Listed below are 8 crystals of space group R3m together with their density of states near the Fermi level, degree of spin polarisation near the Fermi level and volume per atom. These values were obtained from PBE calculations in VASP.

\begin{tabular}{lrrr}
\hline
crystal & DOS within 0.2 eV of the Fermi level (states/eV per atom) & degree of spin polarisation (\%) & volume per atom (Å³) \\
\hline
CoCu3N & 0.727 & 19 & 11.717 \\
TiV3O6 & 0.391 & 33 & 19.950 \\
AgRuSO & 0.500 & 73 & 14.567 \\
Mn2NiAuSb2 & 0.244 & 47 & 19.744 \\
LuCoNiO4 & 0.551 & 80 & 11.641 \\
Mn3CoN & 1.375 & 22 & 10.895 \\
CoNi2Cu & 1.093 & 67 & 11.129 \\
TaNbMnMo3 & 1.092 & 23 & 16.309 \\
\hline
\end{tabular}

The data indicate that density of states near the Fermi level and volume per atom tend to move in opposite directions. A higher density of states near the Fermi level is mostly accompanied by a smaller volume per atom. The tendency is not followed by TaNbMnMo3 and LuCoNiO4. Here TaNbMnMo3 has the higher density of states near the Fermi level, 1.092 states/eV per atom compared with 0.551 states/eV per atom, while its volume per atom of 16.309 Å³ is larger than the value of 11.641 Å³ for LuCoNiO4. Separating the 3 crystals that contain oxygen from the rest gives mean densities of states near the Fermi level of 0.481 states/eV per atom and 0.906 states/eV per atom, respectively.